The table below lists the density of states near the Fermi level and work function of 9 films that contain silicon, all calculated with r2SCAN in the unnamed plane-wave code. We take the structures as relaxed with PBEsol, a separate method from the one behind the tabulated values.

| crystal | crystal structure | film | DOS within 0.2 eV of the Fermi level (states/eV per atom) | work function (eV) |
|---|---|---|---|---|
| CoNiSiGe(100) | P2_1 | 9.0 Å | 0.59 | 4.81 |
| TiNiSi(100) | Pnma | 9.1 Å | 0.54 | 4.77 |
| Co3Ru2Si5(110) | P4/mmm | 8.1 Å | 0.46 | 4.75 |
| NiPdSi4(11-20) | R-3m | 7.9 Å | 0.27 | 4.69 |
| NbNiSi(110) | half-Heusler | 6.0 Å | 0.51 | 4.60 |
| MnSi(001) | P2_13 | 4.5 Å | 0.44 | 4.38 |
| CoNiSi2(010) | Pmc2_1 | 11.5 Å | 0.43 | 4.17 |
| ZrReSi(10-10) | P-62m | 18.0 Å | 0.39 | 4.00 |
| ZrHfSi2(100) | Pmn2_1 | 5.6 Å | 0.35 | 3.77 |

There is a tendency, rather than a strict rule, for a higher density of states near the Fermi level to accompany a larger work function. Compare CoNiSi2(010) with NiPdSi4(11-20). The density of states near the Fermi level is 0.43 states/eV per atom for CoNiSi2(010) and 0.27 states/eV per atom for NiPdSi4(11-20), so CoNiSi2(010) has the higher density of states near the Fermi level, but its work function is smaller: 4.17 eV against 4.69 eV.